Calculated maximum atomic spin moment, maximum gap near the Fermi level and change in volume per atom for point defects in crystals that contain nitrogen

The table lists the maximum atomic spin moment, maximum gap near the Fermi level and change in volume per atom of 13 point defects in crystals that contain nitrogen, calculated with HSE06 in the unnamed code.

```
crystal    crystal structure                      defect  max. spin moment of an atom (μB)  max. gap near the Fermi level (eV)  change in volume (%)
Si2N2O                Cmc2_1  Cu-doped, cell of 40 atoms                             0.976                                4.50                  1.30
BeSiN2                Pna2_1  Se-doped, cell of 64 atoms                             0.106                                3.47                  2.78
CN                      Pnnm  Ga-doped, cell of 64 atoms                             0.178                                3.26                  3.40
MgGeN2                Pna2_1  Ga-doped, cell of 32 atoms                             0.497                                3.05                  0.88
SiN2                    Pa-3  Cl-doped, cell of 48 atoms                             0.264                                2.86                  2.30
AlN                 wurtzite  Ni-doped, cell of 72 atoms                             1.902                                2.83                  0.18
Mg2AsN3               Cmc2_1   S-doped, cell of 48 atoms                             0.215                                2.73                  3.12
CuBC4N4                P-43m  Pb-doped, cell of 40 atoms                             0.211                                2.36                  6.32
ZnCN2                  I-42d  Se-doped, cell of 32 atoms                             0.160                                2.10                  4.72
Y2C3N6                  C2/m  Al-doped, cell of 33 atoms                             0.608                                2.08                  1.08
Mg2PN3                Cmc2_1                    6.25% Sb                             0.175                                1.46                  2.72
GaN              zinc blende  Se-doped, cell of 32 atoms                             0.438                                1.36                  2.29
SiGe4SnN8                I-4  In-doped, cell of 28 atoms                             0.489                                1.32                  3.14
```

Crystals with a larger change in volume per atom mostly have a smaller maximum atomic spin moment. The tendency does not hold for Pb-doped CuBC4N4 and Se-doped BeSiN2. Although Pb-doped CuBC4N4 has a larger change in volume per atom (6.32 % against 2.78 %), its maximum atomic spin moment of 0.211 μB is larger than the 0.106 μB of Se-doped BeSiN2. The change in volume per atom is largest for Pb-doped CuBC4N4, at 6.32 %, and smallest for Ni-doped AlN, at 0.18 %.